Density of states near the Fermi level and maximum atomic spin moment calculated for point defects in crystals that contain chromium

For 11 point defects in crystals that contain chromium we have calculated the density of states near the Fermi level and maximum atomic spin moment with PBE, using SIESTA 5.4.2, and the results are collected in the following table.

| crystal | crystal structure | defect | DOS within 0.4 eV of the Fermi level (states/eV per atom) | max. spin moment of an atom (μB) |
|---|---|---|---|---|
| LiCrRu2 | Heusler | Mn-doped, cell of 32 atoms | 0.760 | 3.00 |
| CrSb2 | I4/mcm | Sb vacancy, cell of 23 atoms | 0.706 | 2.76 |
| BaCr2As2 | I4/mmm | Sr-doped, cell of 25 atoms | 0.633 | 2.62 |
| LaCrSb3 | Pbcm | 25% V | 0.538 | 2.98 |
| Ti2CrN3 | P-3m1 | 25% W | 0.446 | 2.45 |
| CrCoS2Br2 | – | Co vacancy, sheet, cell of 35 atoms | 0.432 | 2.98 |
| Cr2FeS4 | spinel | Fe vacancy, cell of 27 atoms | 0.403 | 3.39 |
| TiCrO4 | Cmmm | Fe-doped, cell of 24 atoms | 0.386 | 2.15 |
| Hf2CrN3 | P-3m1 | 12.5% Zr | 0.323 | 2.10 |
| Cr2HgS4 | spinel | Cr vacancy, cell of 27 atoms | 0.286 | 2.90 |
| Cr2Se3 | R-3 | Se interstitial, cell of 31 atoms | 0.275 | 3.17 |

- Between the maximum atomic spin moment and the density of states near the Fermi level no clear relation can be seen in this table.
- Among the 3 crystals that contain sulfur, the mean maximum atomic spin moment is 3.09 μB. The remaining crystals have a mean of 2.65 μB.
- The largest maximum atomic spin moment in the table belongs to the Fe vacancy in Cr2FeS4 (3.39 μB), the smallest to Hf2CrN3 with 12.5% Zr (2.10 μB).